Calculated values of the distance to the site's neighbours and change in volume per atom are reported for 13 point defects in crystals that contain carbon. All calculations were performed with Quantum ESPRESSO 7.5 at the PBEsol level.

\begin{tabular}{lrrrr}
\hline
crystal & crystal structure & defect & mean distance to neighbours (Å) & change in volume (\%) \\
\hline
TiNbAlC & P-3m1 & 25\% Zr & 2.24 & 2.088 \\
Y3InC & Pm-3m & 12.5\% N & 2.42 & -0.818 \\
Ti2Si3C5 & R3m & 20\% N & 1.93 & -1.896 \\
Si3C & P-4m2 & Co-doped, cell of 32 atoms & 1.99 & -3.724 \\
MnFeC2O6 & R-3 & B-doped, cell of 40 atoms & 1.38 & -0.168 \\
Hf3TiC4 & Cmmm & Mn-doped, cell of 32 atoms & 2.21 & -0.651 \\
Zr2CN & P-6m2 & O-doped, cell of 32 atoms & 2.44 & 0.036 \\
Ti7CN6 & R-3m & 16.7\% O & 2.19 & 0.599 \\
Zr3Ta2C5 & R-3m & 20\% N & 2.30 & -1.399 \\
Hf3CN2 & P2/m & 25\% O & 2.33 & 0.276 \\
Ti4CN3 & Pm-3m & F-doped, cell of 32 atoms & 2.27 & 1.056 \\
Ta3AlC2 & P6\_3/mmc & 16.7\% Zr & 2.23 & 3.078 \\
Ti5C2N3 & I4/mmm & 20\% Hf & 2.19 & 5.487 \\
\hline
\end{tabular}

With 2.44 Å, the distance to the site's neighbours of O-doped Zr2CN is the largest in the set. The smallest distance to the site's neighbours, 1.38 Å, is calculated for B-doped MnFeC2O6. A clear connection between distance to the site's neighbours and change in volume per atom cannot be established from these data. Although the distances to the site's neighbours of Mn-doped Hf3TiC4 and Ta3AlC2 with 16.7% Zr are almost equal, at 2.21 Å and 2.23 Å, their changes in volume per atom differ markedly, at −0.651 % and 3.078 %.